Substitution energy and change in volume per atom of bromine-doped crystals

For 12 bromine-doped crystals, PBE+D3(BJ) calculations in VASP 6.6.1 yield the substitution energy and change in volume per atom shown in the table.

| crystal | crystal structure | defect | substitution energy (eV) | change in volume (%) |
|---|---|---|---|---|
| HfSnSe3S | P3m1 | Br-doped, cell of 24 atoms | −0.15 | 2.672 |
| Hf4TeSe7 | Pm | Br-doped, cell of 24 atoms | −0.19 | 0.070 |
| GaInSe2 | R3m | Br-doped, +2% biaxial strain in the (0001) plane, cell of 28 atoms | 0.69 | 0.390 |
| W3MoTe4Se4 | P3m1 | Br-doped, cell of 36 atoms | 1.37 | 0.287 |
| TiIN | Pmmn | Br-doped, cell of 24 atoms | −0.50 | −1.054 |
| ZrSnS4 | P2/m | Br-doped, cell of 24 atoms | −0.79 | 2.708 |
| Pt2SnSe6 | C2/m | Br-doped, cell of 27 atoms | 0.57 | 0.454 |
| TiMoTe2Se2 | P-6m2 | Br-doped, −0.8% biaxial strain in the (0001) plane, cell of 24 atoms | 0.89 | −0.291 |
| Sn2TeSeS2 | P3m1 | Br-doped, −2% biaxial strain in the (0001) plane, cell of 24 atoms | −1.23 | −0.087 |
| ZrSnSe2S2 | P3m1 | Br-doped, cell of 24 atoms | −0.19 | 2.178 |
| WMoTeS3 | P3m1 | Br-doped, +3% biaxial strain in the (0001) plane, cell of 24 atoms | 1.57 | 0.376 |
| Sn4SeS7 | Cm | Br-doped, cell of 24 atoms | −0.03 | 2.688 |

Across the table, the substitution energy and the change in volume per atom vary without a clear connection. We treat the defects as neutral and take their energies for atoms exchanged with the pure elements.